The following table gathers the mean nearest-neighbour distance, band gap, density and maximum atomic spin moment of 13 crystals with the spinel structure. All values come from calculations with r2SCAN, carried out in VASP 6.6.1.

| crystal | mean nearest-neighbour distance (Å) | band gap (eV) | density (g/cm³) | max. spin moment of an atom (μB) |
|---|---|---|---|---|
| LiCu2F4 | 1.9657 | 0.0 | 4.42 | 0.437 |
| V2AlO4 | 1.8710 | 0.0 | 4.49 | 2.247 |
| MgNi2O4 | 1.9515 | 0.0 | 4.95 | 0.956 |
| Cr2CuS4 | 2.2917 | 0.0 | 4.13 | 2.953 |
| MgTi2O4 | 1.9786 | 0.0 | 4.03 | 0.811 |
| V2CoO4 | 1.9745 | 0.0 | 5.05 | 2.673 |
| FeNi2O4 | 1.8690 | 0.0 | 5.89 | 3.821 |
| ZnCr2S4 | 2.3525 | 0.9 | 3.96 | 3.038 |
| CoRh2O4 | 1.9955 | 1.0 | 7.10 | 2.555 |
| MnCr2S4 | 2.3966 | 1.1 | 3.68 | 4.328 |
| MgCr2S4 | 2.4221 | 1.6 | 3.24 | 3.066 |
| GeNi2O4 | 1.8625 | 2.2 | 6.06 | 1.658 |
| ZnCr2O4 | 1.9806 | 2.2 | 5.32 | 2.895 |

Of the crystals in the table, MgCr2S4 has the largest mean nearest-neighbour distance, 2.4221 Å, and GeNi2O4 the smallest, 1.8625 Å. The table suggests that the mean nearest-neighbour distance generally runs against the density: crystals whose density is higher mostly have a mean nearest-neighbour distance that is smaller. Looking closely, CoRh2O4 and V2AlO4 do not fit the pattern. The density is 7.10 g/cm³ for CoRh2O4 and 4.49 g/cm³ for V2AlO4, while the mean nearest-neighbour distance is 1.9955 Å for CoRh2O4 and 1.8710 Å for V2AlO4, so the mean nearest-neighbour distance of CoRh2O4 is larger.